Using LDA as implemented in GPAW 26.7.0, we obtain the maximum gap near the Fermi level and maximum atomic spin moment of 11 point defects in crystals that contain sulfur, shown in the table. All crystal structures are relaxed beforehand with PBEsol.

| crystal | crystal structure | defect | max. gap near the Fermi level (eV) | max. spin moment of an atom (μB) |
|---|---|---|---|---|
| Mg3Zn3Se4S2 | P-4m2 | 8.33% Fe | 0.8 | 3.1 |
| Al2CdS4 | I-4 | Al vacancy (site 2 of 2), cell of 34 atoms | 2.2 | 0.3 |
| RbLiS | P4/nmm | Sb-doped, cell of 24 atoms | 1.7 | 0.2 |
| Al2S3 | R-3c | S-on-Al antisite, cell of 30 atoms | 0.6 | 0.2 |
| Mg3CdS4 | R3m | Cd vacancy, −1.5% biaxial strain in the (111) plane, cell of 31 atoms | 2.4 | 0.2 |
| Zn4SeS3 | P-43m | Ga-doped, cell of 32 atoms | 1.3 | 0.2 |
| Al2SeS | – | As-doped, sheet, cell of 36 atoms | 1.2 | 0.2 |
| Li2S | antifluorite | H interstitial, cell of 49 atoms | 1.6 | 0.2 |
| TeSO6 | R-3 | Nb-doped, cell of 32 atoms | 1.3 | 0.0 |
| ZnS | R3m | Zn vacancy (site 1 of 5), cell of 29 atoms | 1.8 | 0.0 |
| GeSeS | – | Ge vacancy, sheet, cell of 35 atoms | 0.3 | 0.0 |

Across the table, the maximum atomic spin moment does not follow the maximum gap near the Fermi level in any clear way. The maximum gap near the Fermi level ranges from 0.3 eV for the Ge vacancy in GeSeS to 2.4 eV for the Cd vacancy in Mg3CdS4.